## Elastic constant C44, formation energy and elastic constant C12 of crystals of three elements

Each row is one of 15 crystals of three elements. The elastic constant C44, formation energy and elastic constant C12 come from calculations with MACE-MPA-0. The program was MACE 0.3.16.

| crystal | structure | C44 (GPa) | formation energy (eV/atom) | C12 (GPa) |
|---|---|---|---|---|
| ZrTeO | P2_13 | 61 | -2.07 | 121 |
| Nb2Co3Ag | R-3m | 49 | 0.17 | 182 |
| MgCu2Sn | P6_3/mmc | 14 | -0.09 | 68 |
| Ga3In2N5 | R3m | 51 | -0.22 | 75 |
| TaW4C5 | P-6m2 | 181 | -0.15 | 293 |
| AlGa4As5 | I-4 | 47 | -0.38 | 45 |
| Ti2Co3Pt3 | R-3m | 111 | -0.57 | 164 |
| Ti2Co3Ir3 | R-3m | 100 | -0.46 | 160 |
| LuYO3 | R-3c | 55 | -3.62 | 2366 |
| BaPbO3 | cubic perovskite | 46 | -1.83 | 51 |
| Zn2AlNi3 | P4/mmm | 109 | -0.39 | 97 |
| MnAl2B6 | R-3m | 54 | -0.11 | 209 |
| K3AuO | Pm-3m | 9 | -0.81 | 8 |
| Ta2MoN3 | P3 | 78 | -0.79 | 272 |
| GaInS3 | R-3 | 16 | -0.49 | 76 |

Nb2Co3Ag has the highest formation energy in the table, at 0.17 eV/atom. LuYO3 has the lowest formation energy, at -3.62 eV/atom. Do not look for a pattern between formation energy and elastic constant C44 here. The table shows none. For the 4 crystals that contain oxygen, the formation energy averages -2.08 eV/atom. For all the others it averages -0.32 eV/atom.